### Calculated values of band gaps for crystals that contain silicon

For 11 crystals that contain silicon, the band gaps were calculated with B3LYP using VASP, and the results are given in the table. The crystal structures had previously been relaxed with PBE. Unlike the other quantities, the mean atomic mass was not calculated but derived from the formula.

```
crystal    structure  band gap (eV)  mean atomic mass (u)
SiGe          P6_3mc          1.424                    50
Si4SnC5         P3m1          2.131                    29
ZrHf2SiO8       Pmmm          3.881                    50
Zr2TiSiO8      I-4m2          5.450                    32
TiSiO4         P-6m2          5.683                    23
TiSiO4         F-43m          5.926                    23
SiGeO4        C222_1          6.365                    27
Si2N2O        Cmc2_1          6.799                    20
SiO2          rutile          7.456                    20
SiO2        P4_12_12          7.533                    20
SiO2          P3_221          7.778                    20
```

Crystals with a larger band gap tend to have a lower mean atomic mass. An exception to this tendency is provided by SiGeO4 and TiSiO4 (P-6m2): SiGeO4 has the larger band gap of the two (6.365 eV against 5.683 eV), yet its mean atomic mass (27 u) is higher than that of TiSiO4 (P-6m2) (23 u). The band gap is largest for SiO2 (P3_221) (7.778 eV) and smallest for SiGe (1.424 eV).